### Calculated mean nearest-neighbour distance, effective hole mass, effective electron mass and formation energy for crystals that contain silicon

This table covers 9 crystals that contain silicon. It shows mean nearest-neighbour distance, effective hole mass, effective electron mass and formation energy. These were computed with PBE+D3(BJ), using SIESTA.

```
crystal,structure,mean nearest-neighbour distance (Å),hole mass (mₑ),electron mass (mₑ),formation energy (eV/atom)
Si3SnC4,Pmm2,1.92,0.596,0.286,0.05
Si3PbC4,Pmm2,1.94,0.642,0.297,0.27
MgZnSiGeO6,R3,1.86,2.886,0.320,-2.17
SiSnC2,P3m1,1.98,0.465,0.330,0.44
AlAgSi2N4,I-4,1.84,1.030,0.330,-0.96
Mg2SiGeO6,R3,1.87,2.259,0.391,-2.46
CaCdSi2O6,C2/c,1.76,2.304,0.412,-2.66
Na2BeSiO4,Pc,1.81,3.323,0.464,-2.51
Si3N4,P6_3/m,1.74,0.989,0.498,-1.32
```

The largest effective electron mass in the table belongs to Si3N4. The smallest belongs to Si3SnC4. Compare effective electron mass and mean nearest-neighbour distance. In most cases, the crystal with the larger effective electron mass has the smaller mean nearest-neighbour distance. Compare SiSnC2 with Si3SnC4. SiSnC2 has the larger effective electron mass: 0.330 mₑ against 0.286 mₑ. Its mean nearest-neighbour distance is larger, though: 1.98 Å against 1.92 Å. Group the crystals. 3 of them contain carbon, with a mean effective electron mass of 0.304 mₑ. The others give a mean of 0.403 mₑ.